Volume per atom, net spin moment per atom and formation energy computed for a set of crystals of four elements

Below are the volume per atom, net spin moment per atom and formation energy of 12 crystals of four elements. They were calculated with VASP, using PBE.

| crystal | structure | volume per atom (Å³) | net moment per atom (μB) | formation energy (eV/atom) |
|---|---|---|---|---|
| Mg6Mn16SiGe6 | Fm-3m | 14.59 | 1.39 | -0.071 |
| Mn4Co10WGe5 | R-3m | 12.08 | 1.19 | -0.176 |
| YZn2Fe2Ni | P6/mmm | 15.45 | 0.78 | -0.114 |
| YbMnReSb2 | P3m1 | 23.07 | 0.47 | -0.006 |
| Cd3CoNi3Ag | P4mm | 15.48 | 0.30 | 0.204 |
| Zn2CdNiO4 | Cm | 13.28 | 0.25 | -1.038 |
| BaHfMn2O6 | R3 | 12.82 | 0.20 | -2.392 |
| VAuMoC2 | Pnnm | 11.63 | 0.02 | 0.425 |
| K6Na3MnBi4 | P6_3/mmc | 36.84 | 0.00 | -0.301 |
| HfInFe2Sb | I4mm | 18.95 | 0.00 | 0.177 |
| La2Ni4Ge3P | P4mm | 16.98 | 0.00 | -0.777 |
| Ca3FeSi2B | C2/m | 19.85 | 0.00 | -0.202 |

The net spin moment per atom showed no clear dependence on formation energy across the table. Of all entries, the formation energy of VAuMoC2 was highest (0.425 eV/atom), and that of BaHfMn2O6 was lowest (-2.392 eV/atom).